Calculated band gaps of crystals of space group Cm

Calculations with LDA in VASP 6.6.1 were carried out for 10 crystals of space group Cm, and the resulting band gaps are collected below. The mean atomic mass follows directly from the formula of each crystal and is not a calculated result.

| crystal | band gap (eV) | mean atomic mass (u) |
|---|---|---|
| BAs | 0.00 | 42.9 |
| TiSi16 | 0.00 | 29.2 |
| Pb2TeS | 0.51 | 143.5 |
| Al3InSb4 | 0.91 | 85.4 |
| GaInP2 | 1.05 | 61.6 |
| Zn4Se3S | 1.37 | 66.3 |
| CsMgBiO3 | 2.61 | 69.0 |
| YAl7N8 | 3.36 | 24.4 |
| SrO | 3.39 | 51.8 |
| RbBr | 4.01 | 82.7 |

For the crystals listed, the mean atomic mass shows no clear dependence on the band gap.